## Computed band gaps across crystals of space group Pmm2

Runs with SCAN in VASP 6.6.1 give the band gaps of 10 crystals of space group Pmm2 shown below. The crystal structures come from an earlier relaxation with rev-vdW-DF2. The atomic mass column needs no calculation. Each value derives from the formula.

| crystal | band gap (eV) | mean atomic mass (u) |
|---|---|---|
| Mg2CdSnO4 | 0.388 | 43.0 |
| Mg2CdSnS4 | 0.729 | 51.0 |
| Mo3SnS8 | 0.000 | 55.3 |
| AlCoBi2O6 | 1.022 | 60.0 |
| CoBiSO2 | 0.259 | 66.4 |
| ReMoSeS3 | 0.000 | 76.2 |
| W3MoSe8 | 1.059 | 106.6 |
| SiPb2C | 0.000 | 113.6 |
| Mo3SnTe8 | 0.000 | 118.9 |
| Pb4Se3S | 0.568 | 137.2 |

No clear trend links mean atomic mass to band gap in this table.